The volume per atom, minimum direct gap, effective hole mass and effective electron mass of crystals of space group P4/mbm as calculated

The table below lists the volume per atom, minimum direct gap, effective hole mass and effective electron mass of 7 crystals of space group P4/mbm, as I calculated them with r2SCAN in VASP.

```
crystal    volume per atom (Å³)  minimum direct gap (eV)  hole mass (mₑ)  electron mass (mₑ)
CsPbI3                    49.49                      1.8           0.227                0.20
Pb2CBr2O3                 20.01                      3.2           0.869                0.53
Rb3SiH7                   15.84                      3.6           1.108                0.68
Tl3GeF7                   17.06                      3.9           1.167                0.51
SrHfO3                    13.62                      4.5           1.233                0.50
LiTaO3                    11.37                      3.2           1.727                0.46
Na3SiH7                   10.19                      3.0           2.803                0.51
```

The volume per atom ranges from 10.19 Å³ for Na3SiH7 to 49.49 Å³ for CsPbI3. As a rule, the effective hole mass falls as the volume per atom rises in this table, though not in every case. I note Tl3GeF7 and Rb3SiH7 as one departure from the rule. The volume per atom of Tl3GeF7 (17.06 Å³) is larger than that of Rb3SiH7 (15.84 Å³), and still its effective hole mass, 1.167 mₑ, is larger than 1.108 mₑ.